Crystals of space group P3m1: calculated longitudinal speed of sound, density of states near the Fermi level and elastic constant C11

The table below lists the longitudinal speed of sound, density of states near the Fermi level and elastic constant C11 of 10 crystals of space group P3m1, as calculated with PBEsol in VASP.

| crystal | longitudinal speed of sound (km/s) | DOS within 0.2 eV of the Fermi level (states/eV per atom) | C11 (GPa) |
|---|---|---|---|
| MgZnHgTe3 | 3.25 | 0.491 | 64.78 |
| Ta2WCN2 | 6.83 | 0.113 | 674.98 |
| NiPtRu2 | 5.57 | 1.295 | 488.88 |
| In2Cu2Au | 3.84 | 0.257 | 151.20 |
| In3NiCu | 4.20 | 0.224 | 138.14 |
| Ta2VWC2 | 5.80 | 0.402 | 497.24 |
| AlIn2Sb2As | 3.97 | 0.045 | 84.64 |
| Al2GaPN2 | 7.46 | 0.104 | 202.67 |
| AlAgTe2 | 3.59 | 0.191 | 77.70 |
| TaVC | 6.14 | 0.388 | 473.25 |

Of the crystals in the table, Al2GaPN2 has the highest longitudinal speed of sound, at 7.46 km/s, and MgZnHgTe3 has the lowest, at 3.25 km/s. In general, crystals with a higher longitudinal speed of sound also have a higher elastic constant C11, although the relation is not strict. This does not hold for Al2GaPN2 and Ta2VWC2. The longitudinal speed of sound is 7.46 km/s for Al2GaPN2 and 5.80 km/s for Ta2VWC2, whereas the elastic constant C11 is 202.67 GPa for Al2GaPN2 and 497.24 GPa for Ta2VWC2, so that the elastic constant C11 of Al2GaPN2 is lower.